Table of maximum shift of a host atom and outward shift of the neighbours for cadmium vacancies

Each row gives maximum shift of a host atom and outward shift of the neighbours for one of 16 cadmium vacancies. The numbers were calculated with PET-OMAD-S, using UPET 0.3.1.

```
crystal      crystal structure                                               defect  max. shift of a host atom (Å)  mean outward shift of neighbours (Å)
Cd2PdPt                   C2/m                         Cd vacancy, cell of 35 atoms                            0.1                                -0.065
Cd3Te2Se                    Pm           Cd vacancy (site 6 of 6), cell of 23 atoms                            0.3                                -0.188
CdAg3                 P6_3/mmc                         Cd vacancy, cell of 23 atoms                            0.0                                -0.039
Zn3BeCd4Te8                 Pm           Cd vacancy (site 4 of 4), cell of 31 atoms                            0.4                                -0.286
Cd3HgSe4                 P-43m                         Cd vacancy, cell of 31 atoms                            0.3                                -0.262
MgZnCdHgTe4                I-4                         Cd vacancy, cell of 31 atoms                            0.3                                -0.288
RbCd4As3                  R-3m           Cd vacancy (3-fold site), cell of 31 atoms                            0.3                                -0.100
ZnCd4Te5                   R3m           Cd vacancy (site 4 of 4), cell of 29 atoms                            0.3                                -0.258
CdHg2Te3                  P3m1                         Cd vacancy, cell of 23 atoms                            0.4                                -0.280
Zn5Cd                    P-6m2                         Cd vacancy, cell of 23 atoms                            0.1                                -0.067
CdS                  rock salt                         Cd vacancy, cell of 31 atoms                            0.1                                 0.132
MgCd4Te4Se                  Cm           Cd vacancy (site 2 of 4), cell of 29 atoms                            0.4                                -0.237
Ti4AlCdC2                P-6m2                         Cd vacancy, cell of 31 atoms                            0.0                                -0.006
Cd3TeSeS                  P3m1  Cd vacancy (next to 3 S and 1 Se), cell of 23 atoms                            0.3                                -0.089
Zn4Cd4Te7S                  Cm           Cd vacancy (site 3 of 4), cell of 31 atoms                            0.4                                -0.256
CdCu2SiSe4                 I-4                         Cd vacancy, cell of 31 atoms                            0.3                                -0.270
```

A larger outward shift of the neighbours mostly goes with a smaller maximum shift of a host atom here. The tendency does not hold for the Cd vacancy in MgCd4Te4Se compared with the Cd vacancy in MgZnCdHgTe4. The Cd vacancy in MgCd4Te4Se has the larger outward shift of the neighbours, -0.237 Å against -0.288 Å. Its maximum shift of a host atom of 0.4 Å is still larger than the 0.3 Å of the Cd vacancy in MgZnCdHgTe4. The Cd vacancy in Zn4Cd4Te7S and the Cd vacancy in CdCu2SiSe4 are another exception. The Cd vacancy in Zn4Cd4Te7S has the larger outward shift of the neighbours, with -0.256 Å against -0.270 Å. Yet its maximum shift of a host atom is larger, with 0.4 Å against 0.3 Å. Among the entries, 8 contain tellurium. Their outward shift of the neighbours averages -0.235 Å, while the other crystals average -0.085 Å. The Cd vacancy in CdS has the largest outward shift of the neighbours here (0.132 Å). The Cd vacancy in MgZnCdHgTe4 has the smallest (-0.288 Å).